The table lists the maximum atomic spin moment and distance to the site's neighbours of 7 titanium-doped crystals that contain tellurium, calculated with r2SCAN in the unnamed plane-wave code.

```
crystal     crystal structure                      defect  max. spin moment of an atom (μB)  mean distance to neighbours (Å)
Sc6TeO12                  R-3  Ti-doped, cell of 38 atoms                               0.2                            2.001
GaInAg2Te4                I-4  Ti-doped, cell of 40 atoms                               0.9                            2.689
Mg2AlAgTe4              I-42m  Ti-doped, cell of 40 atoms                               1.0                            2.699
Ga2Te3                 I4_1md  Ti-doped, cell of 30 atoms                               0.9                            2.756
ZnTe              zinc blende  Ti-doped, cell of 32 atoms                               1.6                            2.761
MgTe                 wurtzite  Ti-doped, cell of 48 atoms                               1.7                            2.815
PbTe                rock salt  Ti-doped, cell of 32 atoms                               1.8                            3.051
```

The smallest distance to the site's neighbours belongs to Ti-doped Sc6TeO12 (2.001 Å), the largest distance to the site's neighbours to Ti-doped PbTe (3.051 Å). In most cases, a crystal with a larger distance to the site's neighbours also shows a larger maximum atomic spin moment. The tendency does not hold for Ti-doped Ga2Te3 and Ti-doped Mg2AlAgTe4. Although Ti-doped Ga2Te3 has a larger distance to the site's neighbours (2.756 Å against 2.699 Å), its maximum atomic spin moment is smaller than that of Ti-doped Mg2AlAgTe4 (0.9 μB against 1.0 μB).